Crystals with the fluorite structure and their band gaps

Below you'll find the band gaps of 7 crystals with the fluorite structure. Everything was calculated in GPAW at the r2SCAN level. All structures had already been relaxed with PBEsol before these calculations. Just to be clear, the mean atomic mass comes from the formula, not from the calculations.

```
crystal	band gap (eV)	mean atomic mass (u)
NiW2	0.000	142.1
PbCl2	3.762	92.7
BaCl2	6.057	69.4
SrCl2	5.988	52.8
RuSi2	0.000	52.4
CaCl2	5.340	37.0
NbH2	0.000	31.6
```

As far as this table goes, band gap and mean atomic mass look unrelated. Take the 4 crystals that contain chlorine: mean band gap 5.287 eV. The others: mean band gap 0.000 eV. Here's a clean series where only one element changes down the group: CaCl2 5.340 eV, SrCl2 5.988 eV, BaCl2 6.057 eV. Band gap climbs at each step.